Poisson's ratio, transverse speed of sound, density and volume per atom: results for crystals of space group Pm-3m

Calculations with PET-MAD-S 1.6 in UPET gave Poisson's ratio, transverse speed of sound, density and volume per atom for 10 crystals of space group Pm-3m, as tabulated below.

```
crystal   Poisson's ratio  transverse speed of sound (km/s)  density (g/cm³)  volume per atom (Å³)
Li3TlSe3            0.266                             2.160            4.474                24.502
Na4Br3F             0.257                             2.155            3.079                23.640
LaB6                0.210                             4.419            4.659                10.376
ThY3N4              0.209                             3.762            7.471                15.414
CsK3Cl4             0.257                             2.037            2.333                34.882
YB6                 0.256                             5.013            3.791                 9.621
Sb                  0.290                             1.936            6.909                29.267
CaSn3Se4            0.277                             2.226            5.439                27.174
Ca3GeSe4            0.233                             2.844            4.139                25.511
Th3ScAs4            0.248                             2.585            8.343                25.894
```

Crystals with a higher Poisson's ratio mostly have a lower transverse speed of sound. The tendency does not hold for CaSn3Se4 and CsK3Cl4. With Poisson's ratio values of 0.277 and 0.257, the transverse speed of sound of CaSn3Se4 is higher: 2.226 km/s against 2.037 km/s. The Poisson's ratio of CsK3Cl4 is 0.257, close to 0.256 for YB6. Their transverse speed of sound values, 2.037 km/s and 5.013 km/s, are clearly apart.